### Table of density of states near the Fermi level and defect formation energy for point defects in crystals that contain copper

This entry recorded the density of states near the Fermi level and defect formation energy of 10 point defects in crystals that contain copper. All values were calculated at the PBE level with GPAW.

```
crystal      crystal structure                                                                                defect  DOS within 0.4 eV of the Fermi level (states/eV per atom)  defect formation energy (eV)
CuAgAs2S2               Pmn2_1                                                   Cu-on-Ag antisite, cell of 24 atoms                                                       0.10                          -0.3
Cu3P                     P-3c1                                            Cu vacancy (next to 3 P), cell of 23 atoms                                                       0.19                           0.0
Be4AlCu                   Imm2  Be vacancy (12-fold site), −4.5% biaxial strain in the (110) plane, cell of 35 atoms                                                       0.19                           0.2
CuAuSn2                     R3                                            Cu vacancy (site 3 of 3), cell of 23 atoms                                                       0.38                           0.3
Al4CuPtIr2                  Pm                                                          Cu vacancy, cell of 31 atoms                                                       0.46                           0.7
Cu                         fcc                                                          Cu vacancy, cell of 26 atoms                                                       0.28                           0.9
MnAl4Cu                   I422                                                   Mn-on-Al antisite, cell of 24 atoms                                                       0.48                           1.0
TaAl6Cu2Mo2                 Cm               Cu-on-Al antisite (next to 5 Al, 3 Cu, 2 Mo and 2 Ta), cell of 33 atoms                                                       0.51                           1.0
MgCu2              cubic Laves                                                          Mg vacancy, cell of 23 atoms                                                       0.36                           1.1
Co2Cu2SbAs                P4mm                                                          As vacancy, cell of 23 atoms                                                       0.75                           2.6
```

The crystals with the higher density of states near the Fermi level generally also had the higher defect formation energy. An exception was the Cu vacancy in CuAuSn2: its density of states near the Fermi level of 0.38 states/eV per atom was higher than the 0.28 states/eV per atom of the Cu vacancy in Cu, yet its defect formation energy, 0.3 eV, was lower than that of the Cu vacancy in Cu, 0.9 eV.

Only neutral defects were considered, and the energies assumed exchange of atoms with the pure elements.